Minimum direct gaps for crystals of three elements

We calculated the minimum direct gaps of 10 crystals of three elements at the B3LYP level with PySCF. The values are listed in the table below. The atomic positions and cell parameters used were those obtained from a previous PBE relaxation. We note that the mean atomic mass follows from the composition and was not computed.

| crystal | structure | mean atomic mass (u) | minimum direct gap (eV) |
|---|---|---|---|
| AlBN2 | P3m1 | 16.5 | 6.8 |
| ScAl3N4 | P-43m | 22.7 | 5.5 |
| Al4AsP3 | Amm2 | 34.5 | 3.0 |
| GaAlP2 | P-4m2 | 39.7 | 3.1 |
| Al4SbP3 | Amm2 | 40.3 | 1.9 |
| PbTiO3 | P4mm | 60.6 | 4.4 |
| Ca3PbO | Pm-3m | 68.7 | 0.8 |
| Al3GaSb4 | P-43m | 79.7 | 1.7 |
| ZrPtGe | half-Heusler | 119.6 | 2.8 |
| Pb2TeSe | R-3m | 155.2 | 1.6 |

As a rule, though not in every case, the minimum direct gap is smaller for crystals whose mean atomic mass is higher. A comparison of PbTiO3 and Al4AsP3 runs against this tendency. PbTiO3 has the higher mean atomic mass of the two (60.6 u against 34.5 u), while its minimum direct gap (4.4 eV) is larger than that of Al4AsP3 (3.0 eV).